The table lists the density of states near the Fermi level and formation energy of 10 crystals that contain gold, calculated with PBE in VASP 6.6.1. The mean atomic mass requires no calculation beyond the formula.

```
crystal             DOS within 0.2 eV of the Fermi level (states/eV per atom)  formation energy (eV/atom)  mean atomic mass (u)
Co2Au3 (R-3m)                                                            1.13                        0.26                 141.8
CuAu3I4 (R-3m)                                                           0.45                        0.06                 145.3
In3AuSn4 (C2/m)                                                          0.47                        0.03                 127.0
Zn3Au (R-3m)                                                             0.28                       -0.05                  98.3
In3Au3Sb2 (Pmm2)                                                         0.45                       -0.06                 147.4
InAu2 (Amm2)                                                             0.27                       -0.10                 169.6
In4Au (Ccce)                                                             0.40                       -0.12                 131.2
AgAuPdSn (R-3m)                                                          0.33                       -0.17                 132.5
ScAuSe2 (I4_1/amd)                                                       0.26                       -0.89                 100.0
YAuH2O4 (Pm)                                                             0.34                       -1.38                  44.0
```

A higher formation energy generally goes with a higher density of states near the Fermi level. Zn3Au and In4Au run against this tendency. Zn3Au has the higher formation energy, -0.05 eV/atom against -0.12 eV/atom, but its density of states near the Fermi level, 0.28 states/eV per atom, is lower than the 0.40 states/eV per atom of In4Au. The highest density of states near the Fermi level belongs to Co2Au3 (1.13 states/eV per atom), the lowest density of states near the Fermi level to ScAuSe2 (0.26 states/eV per atom).